Crystals that contain hafnium: volume per atom and density

This table holds calculated values for 10 crystals that contain hafnium. It gives their volume per atom and density. r2SCAN in VASP was used. Mean atomic mass is fixed by the formula. It is not an output of the calculations.

| crystal | mean atomic mass (u) | volume per atom (Å³) | density (g/cm³) |
|---|---|---|---|
| HfSeS (P3m1) | 96.5 | 24.9 | 6.4 |
| HfSn3 (Cu3Au type) | 133.7 | 23.6 | 9.4 |
| Hf2Si (P6/mmm) | 128.4 | 18.2 | 11.7 |
| HfPt (CsCl type) | 186.8 | 18.1 | 17.1 |
| HfS (WC type) | 105.3 | 17.0 | 10.3 |
| HfSi (P4/mmm) | 103.3 | 17.0 | 10.1 |
| HfRu (CsCl type) | 139.8 | 16.8 | 13.8 |
| HfSiO4 (P-4m2) | 45.1 | 10.1 | 7.4 |
| HfSi3O8 (Pmm2) | 32.6 | 9.6 | 5.6 |
| HfH2 (I4/mmm) | 60.2 | 8.6 | 11.7 |

The density ranges from 5.6 g/cm³ for HfSi3O8 to 17.1 g/cm³ for HfPt. Crystals with a higher density mostly have a higher mean atomic mass.

The tendency does not hold for HfH2 and HfSn3. The density of HfH2 is higher (11.7 g/cm³, against 9.4 g/cm³ for HfSn3). Its mean atomic mass is lower (60.2 u, against 133.7 u). HfSn3 has heavier atoms, yet it is less dense than HfH2. The reason is that its atoms take up more room. The volume per atom is 23.6 Å³ for HfSn3 and 8.6 Å³ for HfH2.